## Crystals that contain selenium, with calculated longitudinal speed of sound, Poisson's ratio and formation energy

The table below gives longitudinal speed of sound, Poisson's ratio and formation energy for 9 crystals that contain selenium, calculated with PBEsol using Quantum ESPRESSO.

| crystal | structure | longitudinal speed of sound (km/s) | Poisson's ratio | formation energy (eV/atom) |
|---|---|---|---|---|
| FeSe2 | Pnnm | 6.10 | 0.202 | −0.46 |
| Mg2TeSe | R-3m | 4.81 | 0.228 | −1.02 |
| Sr4SeS3 | Pm-3m | 4.89 | 0.233 | −2.17 |
| BaSe | rock salt | 3.73 | 0.262 | −2.06 |
| K8SeS3 | Pm-3m | 4.04 | 0.290 | −1.08 |
| ZnCdSe2 | R3m | 3.90 | 0.342 | −0.59 |
| AlCuHg2Se4 | I-4 | 3.61 | 0.351 | −0.40 |
| HgSe | zinc blende | 2.96 | 0.378 | −0.19 |
| Hg2SeS | P-4m2 | 3.09 | 0.383 | −0.18 |

Across the table, a higher Poisson's ratio tends to go with a higher formation energy. BaSe and FeSe2 go against this tendency. BaSe has the higher Poisson's ratio of the two (0.262 against 0.202), yet its formation energy (−2.06 eV/atom) is lower than that of FeSe2 (−0.46 eV/atom). Averaging the formation energy over the 3 crystals that contain mercury gives −0.26 eV/atom. The same average over the other crystals gives −1.23 eV/atom. Hg2SeS has the highest formation energy in the table, at −0.18 eV/atom. The lowest formation energy belongs to Sr4SeS3, at −2.17 eV/atom.